Crystals of space group Cmcm: minimum direct gaps

For 7 crystals of space group Cmcm, the minimum direct gaps below were computed with PBE0 using VASP. The geometries come from an earlier relaxation with PBEsol. The mean atomic mass follows directly from the formula.

| crystal | mean atomic mass (u) | minimum direct gap (eV) |
|---|---|---|
| VInO4 | 38.29 | 5.4 |
| CsCuO | 70.82 | 3.0 |
| Zr3N2O3 | 43.71 | 5.0 |
| LiCuO | 28.83 | 3.3 |
| Ti3N2O3 | 27.45 | 3.6 |
| CuAgO | 62.47 | 3.3 |
| Hf3N2O3 | 76.44 | 5.5 |

Here mean atomic mass and minimum direct gap vary without a clear connection. Going down the group, the minimum direct gap rises throughout: Ti3N2O3 3.6 eV, Zr3N2O3 5.0 eV, Hf3N2O3 5.5 eV. The minimum direct gap is largest for Hf3N2O3, at 5.5 eV, and smallest for CsCuO, at 3.0 eV. Averaged over the 3 crystals that contain copper, the minimum direct gap is 3.2 eV, against 4.9 eV for the remainder.